## Calculated band gaps of crystals of space group R-3

The following table gives the band gaps of 9 crystals of space group R-3, as calculated in VASP 6.6.1 with MS2. Before these calculations, the structures were relaxed with r2SCAN. The mean atomic mass column follows from the chemical formula and does not depend on the calculations.

| crystal | band gap (eV) | mean atomic mass (u) |
|---|---|---|
| MnSiO3 | 3.168 | 26 |
| TlSbO3 | 1.178 | 75 |
| ZrMnO3 | 2.609 | 39 |
| RbSn2N3O12 | 3.163 | 31 |
| RbSn2P3O12 | 4.282 | 34 |
| LuSbO3 | 3.122 | 69 |
| RbSn2As3O12 | 3.102 | 41 |
| RbSn2Sb3O12 | 2.164 | 49 |
| MnGeO3 | 1.490 | 35 |

The band gap ranges from 1.178 eV for TlSbO3 to 4.282 eV for RbSn2P3O12. In most cases, a higher mean atomic mass goes together with a smaller band gap. Comparing LuSbO3 with MnGeO3 shows an exception. The mean atomic mass of LuSbO3 is higher (69 u against 35 u), while its band gap is larger (3.122 eV against 1.490 eV).